## A table of density, lattice parameter a and minimum direct gap for crystals with the fluorite structure

Here we have 8 crystals with the fluorite structure. For each one the table gives the density, lattice parameter a and minimum direct gap. These are calculated values, from PW91 runs in GPAW.

| crystal | density (g/cm³) | a (Å) | minimum direct gap (eV) |
|---|---|---|---|
| TiO2 | 4.71 | 4.830 | 1.806 |
| MgF2 | 3.34 | 4.987 | 6.905 |
| HfO2 | 10.60 | 5.090 | 3.760 |
| ZrO2 | 6.18 | 5.097 | 3.784 |
| CaF2 | 3.12 | 5.500 | 7.459 |
| HgF2 | 8.86 | 5.634 | 1.083 |
| PbF2 | 7.63 | 5.977 | 4.510 |
| BaF2 | 4.76 | 6.253 | 6.807 |

Which crystal has the largest minimum direct gap? It is CaF2, at 7.459 eV. The smallest belongs to HgF2, at 1.083 eV. The density and the minimum direct gap tend to move in opposite directions in this table. A crystal with a higher density will most often have a smaller minimum direct gap. A few may break the pattern. The trend does not hold for every pair. Compare PbF2 with TiO2. The density of PbF2 is 7.63 g/cm³, that of TiO2 is 4.71 g/cm³. But the minimum direct gap of PbF2 is larger, at 4.510 eV against 1.806 eV. The mean minimum direct gap is 3.117 eV for the 3 crystals that contain oxygen. It is 5.353 eV for the others in the table. Volumes from PW91 are mostly slightly too large. As a result, the densities are slightly too low.